## Crystals that contain oxygen: calculated mean nearest-neighbour distance, density and Young's modulus

For 14 crystals that contain oxygen we calculated the mean nearest-neighbour distance, density and Young's modulus with rigid-ion Morse, using LAMMPS. The results are collected in the table below.

| crystal | mean nearest-neighbour distance (Å) | density (g/cm³) | Young's modulus (GPa) |
|---|---|---|---|
| SrCaO2 (P-6m2) | 2.4682 | 4.32 | 118.3 |
| Sr2ZrSnO6 (P4mm) | 2.2140 | 5.73 | 245.0 |
| Sr2ZrTiO6 (P4/mcc) | 2.1285 | 5.18 | 238.1 |
| Sc4Zr2TiO12 (R-3) | 2.0559 | 4.50 | 282.0 |
| MgO (P6_3/mmc) | 2.0244 | 2.96 | 111.0 |
| MgCoO2 (P3m1) | 1.9832 | 3.98 | 86.5 |
| TiZn2SnO6 (C2/m) | 1.9370 | 5.40 | 205.0 |
| Zr2SiSnO8 (P-1) | 1.9301 | 5.55 | 308.1 |
| MgCoGeO4 (Imma) | 1.9162 | 4.97 | 188.8 |
| SiGeSn2O8 (Cmm2) | 1.8971 | 6.23 | 346.0 |
| Ti2MnNi3O8 (R-3m) | 1.8894 | 4.97 | 198.8 |
| SiGe3O8 (P2/m) | 1.8598 | 5.67 | 397.6 |
| LiAl5O8 (Pmna) | 1.7890 | 3.74 | 292.3 |
| Al2SnO5 (Pnma) | 1.7781 | 4.62 | 176.2 |

In most rows, a higher Young's modulus is paired with a higher density. Treat this as a tendency, not a rule. A counterexample: LiAl5O8 (Young's modulus 292.3 GPa, density 3.74 g/cm³) and MgCoGeO4 (Young's modulus 188.8 GPa, density 4.97 g/cm³). The Young's modulus of LiAl5O8 is higher, yet its density is lower. Sc4Zr2TiO12 and TiZn2SnO6 are a further exception. The Young's modulus is higher for Sc4Zr2TiO12 (282.0 GPa) than for TiZn2SnO6 (205.0 GPa), but the density does not follow, since 4.50 g/cm³ for Sc4Zr2TiO12 is lower than 5.40 g/cm³ for TiZn2SnO6. Of the crystals listed, SiGe3O8 has the highest Young's modulus (397.6 GPa) and MgCoO2 has the lowest Young's modulus (86.5 GPa). For the 3 crystals that contain silicon, the mean Young's modulus comes to 350.6 GPa. For all others it comes to 194.7 GPa.